For 6 films that contain iridium, the density of states near the Fermi level and work function were calculated with optB86b-vdW using VASP 6.6.1, and the results are collected in the following table. All calculations start from structures relaxed earlier with r2SCAN.

| crystal | crystal structure | film | DOS within 0.2 eV of the Fermi level (states/eV per atom) | work function (eV) |
|---|---|---|---|---|
| Ta2NbIr(110) | Heusler | 9.0 Å | 0.8 | 4.78 |
| CoIrSiGe(001) | P2_1 | 14.1 Å | 0.6 | 4.89 |
| Al5Co2NiIr2(110) | P2/m | 10.6 Å | 0.5 | 4.59 |
| Al4CoIr2(0001) | R-3m | 13.3 Å | 0.5 | 4.56 |
| LiGa2Ir(110) | Heusler | 8.5 Å | 0.4 | 4.43 |
| PtIrSiGe(100) | Pmn2_1 | 10.8 Å | 0.4 | 5.01 |

Comparing work function with density of states near the Fermi level across the table reveals no clear pattern.